**Results for crystals that contain zirconium: elastic constant C13, Young's modulus and formation energy**

The table below lists elastic constant C13, Young's modulus and formation energy for 8 crystals that contain zirconium. All values were calculated at the MACE-MPA-0 level with MACE 0.3.16.

| crystal | structure | C13 (GPa) | Young's modulus (GPa) | formation energy (eV/atom) |
|---|---|---|---|---|
| ZrHfTiN3 | I4mm | 158.62 | 336 | -1.745 |
| Zr6AlSiC4 | P-6m2 | 100.63 | 283 | -0.781 |
| ZrTaCN | P3m1 | 147.50 | 387 | -1.076 |
| Zr2NbW3N6 | P3m1 | 183.75 | 133 | -0.705 |
| CaMg4Zr | P-6m2 | 24.27 | 49 | 0.038 |
| ZrCoSi2Ge2 | R3m | 85.31 | 146 | -0.340 |
| Zr2Hf3N5 | R-3m | 191.47 | 336 | -1.798 |
| ZrZn4As2P2 | P4/mmm | 55.99 | 75 | -0.280 |

There is a tendency for the elastic constant C13 to be lower in crystals whose formation energy is higher, with some exceptions. Zr2NbW3N6 and ZrTaCN do not follow this tendency. Zr2NbW3N6 has the higher formation energy (-0.705 eV/atom against -1.076 eV/atom), but its elastic constant C13 (183.75 GPa) is higher than that of ZrTaCN (147.50 GPa). For the 4 crystals in the table that contain nitrogen, the elastic constant C13 averages 170.34 GPa. The remaining crystals average 66.55 GPa.